Band gaps of crystals of three elements

Using HSE06 as implemented in Quantum ESPRESSO 7.5, we obtain the band gaps of 9 crystals of three elements, shown in the table. Before these calculations, the crystal structures are relaxed with r2SCAN. The mean atomic mass is fixed by the formula and needs no calculation.

```
crystal     structure  band gap (eV)  mean atomic mass (u)
KClO3             R3m           6.87                  24.5
TiSi3C4          P3m1           1.69                  22.5
CaSO4            Cmcm           8.11                  22.7
Ba2AuP        Heusler           1.00                 125.7
MgCd5S6          P31m           2.36                  64.9
TaVO5          Pmc2_1           2.99                  44.6
HfAlAu   half-Heusler           1.05                 134.1
MgHg3O4         P-4m2           0.00                  86.3
BaMg3O4         Pm-3m           1.54                  34.3
```

The data show a broad trend in which the mean atomic mass is lower where the band gap is larger. KClO3 departs from this trend: its band gap is larger than that of TiSi3C4 (6.87 eV against 1.69 eV), yet its mean atomic mass is higher (24.5 u against 22.5 u). The mean band gap is 3.90 eV among the 5 crystals that contain oxygen and 1.52 eV among the others.